### Elemental crystals, calculated Poisson's ratio, elastic constant C44, Debye temperature and shear modulus

Entries: 6 elemental crystals. For each, Poisson's ratio, elastic constant C44, Debye temperature and shear modulus as calculated with TPSS (VASP).

| crystal | structure | Poisson's ratio | C44 (GPa) | elastic Debye temperature (K) | shear modulus (GPa) |
|---|---|---|---|---|---|
| Al | fcc | 0.3243 | 39.2 | 466.0 | 34.66 |
| Au | fcc | 0.4280 | 40.7 | 156.0 | 26.80 |
| Pd | fcc | 0.3778 | 77.5 | 283.9 | 51.08 |
| Ta | bcc | 0.3353 | 90.7 | 274.3 | 77.32 |
| W | bcc | 0.2843 | 160.0 | 383.8 | 161.97 |
| Ir | fcc | 0.2367 | 275.8 | 441.8 | 235.45 |

Range of Debye temperature: from 156.0 K for Au to 466.0 K for Al. In most rows a higher Poisson's ratio goes with a lower Debye temperature. Al and W go against the trend. Poisson's ratio: 0.3243 and 0.2843. Debye temperature: 466.0 K and 383.8 K, so the Debye temperature of Al is higher.